# Computed minimum direct gap and effective hole mass for sheets that contain sulfur

The table below lists minimum direct gap and effective hole mass for 11 sheets that contain sulfur, calculated with PBE+D3(BJ) in GPAW 26.7.0.

| crystal | form | minimum direct gap (eV) | hole mass (mₑ) |
|---|---|---|---|
| WMoS4 | 3 layers | 1.567 | 0.7 |
| VReTeS3 | single layer | 1.040 | 2.3 |
| Hf2SnS6 | single layer | 1.611 | 0.4 |
| ZrHf2Se4S2 | 2 layers | 0.634 | 0.2 |
| Mo4Se5S3 | single layer | 1.597 | 0.6 |
| ZrHfS4 | 3 layers | 0.996 | 0.3 |
| ZrSnSe3S | single layer | 0.996 | 0.3 |
| Cu2WS4 | 2 layers | 1.919 | 0.8 |
| WS2 | 4 layers | 1.693 | 0.6 |
| Hf4Se5S3 | 2 layers | 0.556 | 0.2 |
| W2MoTeS5 | single layer | 1.733 | 0.5 |

As a rule, minimum direct gap and effective hole mass go up together here: a larger minimum direct gap mostly comes with a larger effective hole mass. The tendency breaks for W2MoTeS5 and VReTeS3. Although the minimum direct gap of W2MoTeS5 (1.733 eV) is larger than that of VReTeS3 (1.040 eV), the effective hole mass of W2MoTeS5 (0.5 mₑ) is smaller than that of VReTeS3 (2.3 mₑ).